For 17 crystals of space group Pmn2_1 that contain germanium, the table gives the minimum optical phonon frequency, Poisson's ratio, density and transverse speed of sound calculated with PET-OMat-S in UPET.

```
crystal     min. optical phonon at Γ (cm⁻¹)  Poisson's ratio  density (g/cm³)  transverse speed of sound (km/s)
AuPdGe2                                40.9           0.3872            10.33                               1.5
NiPtGe                                 43.3           0.4213            12.55                               1.4
AuRuGe2                                52.5           0.3295            10.88                               2.1
TiNiGePb                               53.5           0.3053             8.59                               1.8
NiIrGe                                 62.6           0.3825            13.24                               1.9
TiIrGe2                                67.8           0.3694             9.73                               2.0
NiIrGe2                                70.9           0.3101            10.94                               2.4
Ti2Ag2SiGe                             71.1           0.3056             6.93                               2.8
NiIrSiGe                               82.6           0.3113            10.23                               2.6
CoPdGe2                                86.6           0.3326             8.64                               2.4
HfGeO4                                 89.5           0.2713             7.77                               3.8
NiPdSiGe                               94.4           0.3368             7.66                               2.6
NiRuGe2                                95.8           0.3082             8.76                               2.8
Ti2CoNiGe2                             98.2           0.2963             7.12                               3.2
FeNiGe2                               106.8           0.2968             8.04                               2.8
Ni2SiGe                               122.8           0.3296             7.04                               2.8
CoNiSiGe                              124.7           0.3187             7.15                               3.1
```

Crystals with a higher transverse speed of sound mostly have a lower density. Against the tendency, NiIrGe2 has a higher transverse speed of sound than TiNiGePb (2.4 km/s against 1.8 km/s) and still a density that is higher, 10.94 g/cm³ against 8.59 g/cm³.